Calculated values of volume per atom and transverse speed of sound are given for 16 crystals of space group Cm. All calculations were carried out in UPET at the PET-OMAD-S level.

| crystal | volume per atom (Å³) | transverse speed of sound (km/s) |
|---|---|---|
| ZrNbV4 | 15.274 | 1.430 |
| Zn2Cd3HgSe6 | 26.219 | 1.687 |
| Mg4Te3S | 30.247 | 1.839 |
| ZnCd4SeS4 | 24.121 | 1.953 |
| MgZn2CdSeS3 | 22.114 | 2.338 |
| Ca2AsP5 | 19.755 | 2.626 |
| AlGa7As5P3 | 21.724 | 2.895 |
| Si4GeSn2C | 20.631 | 3.135 |
| ScAlInN3 | 13.196 | 3.415 |
| Al2B4Sb2As3P | 17.688 | 3.490 |
| NbWSi2Ge2 | 14.640 | 3.777 |
| Al3Ga3As2N4 | 13.911 | 3.961 |
| Zr2VWN4 | 10.677 | 4.083 |
| W2MoSi5Ge | 13.593 | 4.187 |
| Sc3AlInN5 | 10.887 | 4.963 |
| B4P3N | 10.115 | 6.853 |

For most crystals in the table, a larger volume per atom is accompanied by a lower transverse speed of sound. An exception to this tendency is MgZn2CdSeS3: its volume per atom is larger than that of ZrNbV4 (22.114 Å³ against 15.274 Å³), yet its transverse speed of sound is higher (2.338 km/s against 1.430 km/s). The volume per atom ranges from 10.115 Å³ for B4P3N to 30.247 Å³ for Mg4Te3S.

Whether each of these crystals can actually be made is not established by such calculations, and some are known only on paper.